**Crystals of three elements: shear modulus and formation energy**

The calculations cover 11 crystals of three elements. They were run with SevenNet-l3i5 in SevenNet. The table collects the resulting shear modulus and formation energy.

```json
[
  {"crystal": "ScInO3", "structure": "Cm", "shear modulus (GPa)": 39, "formation energy (eV/atom)": -2.476},
  {"crystal": "ScInO3", "structure": "R-3c", "shear modulus (GPa)": 52, "formation energy (eV/atom)": -2.415},
  {"crystal": "TiCoSi", "structure": "half-Heusler", "shear modulus (GPa)": 44, "formation energy (eV/atom)": -0.726},
  {"crystal": "Pd3IrSi4", "structure": "Pm", "shear modulus (GPa)": 38, "formation energy (eV/atom)": -0.582},
  {"crystal": "Al2Cu3S6", "structure": "R3", "shear modulus (GPa)": 18, "formation energy (eV/atom)": -0.563},
  {"crystal": "GaW4Se8", "structure": "F-43m", "shear modulus (GPa)": 30, "formation energy (eV/atom)": -0.442},
  {"crystal": "AlGa4N5", "structure": "R-3m", "shear modulus (GPa)": 102, "formation energy (eV/atom)": -0.243},
  {"crystal": "CdCoSb4", "structure": "P2_1/c", "shear modulus (GPa)": 15, "formation energy (eV/atom)": -0.069},
  {"crystal": "Fe3Co2Pd5", "structure": "C2/m", "shear modulus (GPa)": 61, "formation energy (eV/atom)": -0.057},
  {"crystal": "FeCoNi", "structure": "Pmm2", "shear modulus (GPa)": 74, "formation energy (eV/atom)": -0.030},
  {"crystal": "NiAg2Sn", "structure": "Pmm2", "shear modulus (GPa)": 19, "formation energy (eV/atom)": 0.019}
]
```

For these crystals, the shear modulus and the formation energy appear unrelated. The shear modulus is highest for AlGa4N5 (102 GPa). It is lowest for CdCoSb4 (15 GPa).